# Lattice parameter a and formation energy of crystals of space group R3 that contain oxygen

For 9 crystals of space group R3 that contain oxygen, the following table gives the lattice parameter a and formation energy as calculated with SevenNet-0+D3(BJ) in SevenNet.

\begin{tabular}{lrr}
\hline
crystal & a (Å) & formation energy (eV/atom) \\
\hline
ZrPbBi2O6 & 5.972 & -1.85 \\
LiTa2AgO6 & 5.388 & -2.39 \\
LiTa2CuO6 & 5.195 & -2.41 \\
Na2TaNbO6 & 5.515 & -2.61 \\
ScAl2InO6 & 5.127 & -2.85 \\
Mg2TiSiO6 & 4.928 & -2.92 \\
Mg2ZrSiO6 & 5.097 & -2.95 \\
MgHf2ZnO6 & 5.322 & -2.99 \\
Mg2HfSiO6 & 5.069 & -3.02 \\
\hline
\end{tabular}

On the whole, crystals with a higher formation energy also have a larger lattice parameter a, though not every pair follows this. Not all crystals follow this pattern. The formation energy is higher for ScAl2InO6 (-2.85 eV/atom) than for MgHf2ZnO6 (-2.99 eV/atom), whereas the lattice parameter a of ScAl2InO6 (5.127 Å) is smaller than that of MgHf2ZnO6 (5.322 Å). The mean lattice parameter a is 5.031 Å among the 3 crystals that contain silicon, compared with 5.420 Å among the rest.